The table lists the density of states near the Fermi level and work function of 8 films that contain nitrogen, calculated with PBE+rVV10L in VASP 6.6.1. All calculations use structures previously relaxed with PBEsol.

| crystal | crystal structure | film | DOS within 0.2 eV of the Fermi level (states/eV per atom) | work function (eV) |
|---|---|---|---|---|
| Ti3MoCN(010) | Imm2 | 8.4 Å | 0.8 | 3.7 |
| TaNbN(100) | P4/nmm | 7.8 Å | 0.8 | 3.8 |
| NbN(11-20) | WC type | 8.8 Å | 0.5 | 4.2 |
| TaNb3N4(10-10) | – | 10 Å, Ta at the surface | 0.5 | 4.2 |
| WN(11-20) | WC type | 9.9 Å | 0.5 | 4.5 |
| WMoN2(10-10) | P-3m1 | 9.8 Å | 0.5 | 4.5 |
| ZrN(10-10) | NiAs type | 8.2 Å | 0.4 | 4.1 |
| ScN(001) | rock salt | 8.9 Å | 0.0 | 3.6 |

No clear link between the density of states near the Fermi level and the work function appears in these data.